I used SIESTA 5.4.2 with PBE to calculate the maximum gap near the Fermi level, maximum atomic spin moment and substitution energy for 7 point defects in crystals that contain lithium. The table gives the values I obtained.

| crystal | crystal structure | defect | max. gap near the Fermi level (eV) | max. spin moment of an atom (μB) | substitution energy (eV) |
|---|---|---|---|---|---|
| Li3ClO | Pm-3m | Se-doped, cell of 40 atoms | 4.3 | 0.344 | 3.0 |
| NaLiCl2O8 | Amm2 | Se-doped, cell of 24 atoms | 3.5 | 0.204 | -0.3 |
| Li2TaNbO6 | R3 | Zr-doped, cell of 40 atoms | 3.4 | 0.119 | 0.7 |
| LiC | Immm | B-doped, −1.5% biaxial strain in the (100) plane, cell of 32 atoms | 1.7 | 0.522 | 2.5 |
| Li4SiGeS6 | Cm | Mg-doped, cell of 36 atoms | 1.6 | 0.242 | 0.4 |
| LiZn3SbO6 | R-3c | Pt-doped, cell of 44 atoms | 0.9 | 0.691 | 6.0 |
| Li2HfWO6 | R3 | Pd-doped, cell of 40 atoms | 0.6 | 0.735 | 5.4 |

As far as I can see, the substitution energy tends to be higher where the maximum atomic spin moment is larger, with some exceptions. An example that breaks the pattern is Se-doped NaLiCl2O8 compared with Zr-doped Li2TaNbO6. Its maximum atomic spin moment (0.204 μB) is larger than that of Zr-doped Li2TaNbO6 (0.119 μB), and still its substitution energy (-0.3 eV) is lower than the 0.7 eV of Zr-doped Li2TaNbO6. I found the highest substitution energy for Pt-doped LiZn3SbO6, at 6.0 eV, while the lowest belongs to Se-doped NaLiCl2O8, at -0.3 eV.